### Calculated outward shift of the neighbours and maximum shift of a host atom of point defects in crystals that contain bismuth

This table contains outward shift of the neighbours and maximum shift of a host atom of 14 point defects in crystals that contain bismuth. The values come from PBE calculations run in GPAW.

| crystal | crystal structure | defect | mean outward shift of neighbours (Å) | max. shift of a host atom (Å) |
|---|---|---|---|---|
| InBi2SbTe3Se3 | – | In-on-Te antisite (next to 2 Bi, 2 In and 2 Sb), sheet, cell of 20 atoms | 0.0 | 0.459 |
| Bi3SbTe6 | – | Te vacancy (site 4 of 6), sheet, cell of 19 atoms | -0.1 | 0.297 |
| NaBiBr2F2 | P4mm | Br-on-Na antisite, +2% biaxial strain in the (001) plane, cell of 24 atoms | 0.2 | 0.331 |
| Ga2InBi3 | P3m1 | In vacancy, cell of 23 atoms | -0.5 | 0.504 |
| NaBiH6 | R-3 | Bi-on-Na antisite, −1.5% biaxial strain in the (0001) plane, cell of 32 atoms | -0.2 | 0.246 |
| Bi2Se3 | – | Bi vacancy, sheet, cell of 34 atoms | 0.1 | 0.139 |
| Li3Bi | Fm-3m | Li vacancy (next to 4 Bi and 4 Li), cell of 31 atoms | -0.4 | 0.797 |
| AlGaBi2 | P-4m2 | Bi-on-Ga antisite, cell of 32 atoms | 0.3 | 0.293 |
| KBiF6 | Ia-3 | Bi vacancy, cell of 31 atoms | -0.5 | 1.263 |
| BiSbTe2Se | – | Bi-on-Se antisite, sheet, cell of 20 atoms | 0.1 | 0.194 |
| Bi2Te3 | – | Te vacancy (3-fold site), sheet, cell of 34 atoms | -0.1 | 0.143 |
| GaBBi2 | P3m1 | Ga vacancy, cell of 35 atoms | -0.3 | 0.425 |
| Ga2BiAs | P-4m2 | As vacancy, cell of 31 atoms | -0.6 | 0.702 |
| SnBiSbTe4 | – | Sb vacancy, sheet, cell of 27 atoms | 0.0 | 0.186 |

Where the maximum shift of a host atom is larger, the outward shift of the neighbours is usually smaller. The Br-on-Na antisite in NaBiBr2F2 and the Te vacancy in Bi2Te3 do not follow this tendency. The Br-on-Na antisite in NaBiBr2F2 has the larger maximum shift of a host atom (0.331 Å against 0.143 Å), but its outward shift of the neighbours is larger (0.2 Å against -0.1 Å).

The outward shift of the neighbours ranges from -0.6 Å for the As vacancy in Ga2BiAs to 0.3 Å for the Bi-on-Ga antisite in AlGaBi2. The Te vacancy in Bi3SbTe6 and the Bi-on-Ga antisite in AlGaBi2 have nearly the same maximum shift of a host atom (0.297 Å and 0.293 Å) but clearly different outward shifts of the neighbours (-0.1 Å and 0.3 Å).